The values of net spin moment per atom and band gap on the k-point mesh shown here for 13 crystals that contain caesium come from r2SCAN calculations carried out in VASP 6.6.1. The geometries used here come from an earlier relaxation with PBE+U. Gaps under 0.1 eV are given as zero. The mean atomic mass depends only on the formula, so it is not an outcome of the calculations.

```
crystal      structure  net moment per atom (μB)  mean atomic mass (u)  gap on the k-point mesh (eV)
CsTa3Mn2O10     P4/mmm                     0.625                 59.10                           2.1
Cs2RbFeF6        Fm-3m                     0.500                 52.11                           2.8
Cs3Mn2O2F7        C2/c                     0.429                 48.11                           1.3
CsK2V2F9      P6_3/mmc                     0.286                 34.57                           0.0
Cs4CrO4           C2/c                     0.222                 71.96                           1.3
CsZn3CoF9        P-6c2                     0.214                 39.93                           1.8
Cs2VF6            Cmcm                     0.111                 47.86                           0.8
Cs2KNi2F7       I4/mmm                     0.000                 46.27                           3.2
Cs2Fe2Bi2O7      P-3m1                     0.000                 69.80                           2.6
CsRb2Fe2F7      I4/mmm                     0.000                 45.71                           1.3
Cs2Mn2O3        P2_1/c                     0.000                 60.53                           2.2
Cs2Co2O3          Pnma                     0.000                 61.67                           1.2
Cs2Cr2Sb2O7       C2/m                     0.000                 55.79                           0.9
```

The mean atomic mass of Cs3Mn2O2F7 and of Cs2VF6 is nearly identical, at 48.11 u and 47.86 u, yet the net spin moment per atom is 0.429 μB for Cs3Mn2O2F7 and 0.111 μB for Cs2VF6. Set against each other, the mean atomic mass and the net spin moment per atom of these crystals show no clear connection. Taking only the 3 crystals that contain manganese, the mean net spin moment per atom is 0.351 μB. For the others it is 0.133 μB.